**Computed minimum direct gap, mean nearest-neighbour distance and effective electron mass of sheets that contain hafnium**

I ran PBE+D3(BJ) calculations in VASP for 9 sheets that contain hafnium, and the table gives the resulting minimum direct gap, mean nearest-neighbour distance and effective electron mass.

```
crystal             form  minimum direct gap (eV)  mean nearest-neighbour distance (Å)  electron mass (mₑ)
Hf3TeSe5    single layer                     1.26                                2.692                0.29
HfSe2           4 layers                     1.38                                2.687                0.33
Hf2SnSe3S3  single layer                     0.90                                2.591                0.36
Hf3TeS5         2 layers                     1.27                                2.558                0.40
HfS2            5 layers                     1.85                                2.537                0.44
HfPtSe3S        4 layers                     0.87                                2.511                0.45
HfSnSe4         2 layers                     0.90                                2.686                0.46
HfIN        single layer                     2.17                                2.443                0.73
ZrHfO4      single layer                     4.65                                2.103                1.45
```

On the whole, the effective electron mass runs against the mean nearest-neighbour distance: where the mean nearest-neighbour distance is larger, the effective electron mass is usually smaller. One departure from the trend: HfSnSe4 has a larger mean nearest-neighbour distance than Hf3TeS5 (2.686 Å versus 2.558 Å), while its effective electron mass is larger (0.46 mₑ versus 0.40 mₑ). Averaged over the 5 crystals that contain selenium, the effective electron mass is 0.38 mₑ. For the rest of the table the mean is 0.76 mₑ.